### Crystals of space group P1 and their formation energy, mean nearest-neighbour distance and lattice parameter c

Below you'll find 6 crystals of space group P1 with their formation energy, mean nearest-neighbour distance and lattice parameter c. These are calculated values. The method was r2SCAN+D3(BJ), run in the unnamed code. The mean atomic mass column comes straight from the formula, not from any calculation.

| crystal | formation energy (eV/atom) | mean atomic mass (u) | mean nearest-neighbour distance (Å) | c (Å) |
|---|---|---|---|---|
| GaAg2BSeS3 | −0.488 | 58.93 | 2.14 | 6.149 |
| Y5In3O12 | −3.114 | 49.05 | 2.18 | 8.128 |
| GeSn3Se2S6 | −0.456 | 64.92 | 2.35 | 8.145 |
| Ti3Te4S2 | −0.953 | 79.79 | 2.57 | 6.977 |
| Ga6In6Sb9As2P | −0.232 | 99.33 | 2.58 | 9.765 |
| Al3GaTe10 | −0.355 | 101.90 | 2.66 | 8.338 |

Ga6In6Sb9As2P has the highest formation energy in the table, at −0.232 eV/atom. Y5In3O12 has the lowest, at −3.114 eV/atom. Crystals with a larger lattice parameter c mostly have a higher formation energy as well. It is a tendency, not a strict rule. Against this, Y5In3O12 has a larger lattice parameter c than GaAg2BSeS3 (8.128 Å against 6.149 Å). Its formation energy, −3.114 eV/atom, is lower than that of GaAg2BSeS3, −0.488 eV/atom. The lattice parameter c hardly differs between Y5In3O12 and GeSn3Se2S6 (8.128 Å and 8.145 Å). The formation energy does: −3.114 eV/atom for Y5In3O12, −0.456 eV/atom for GeSn3Se2S6. The 3 crystals that contain gallium have a mean formation energy of −0.358 eV/atom. The others average −1.508 eV/atom.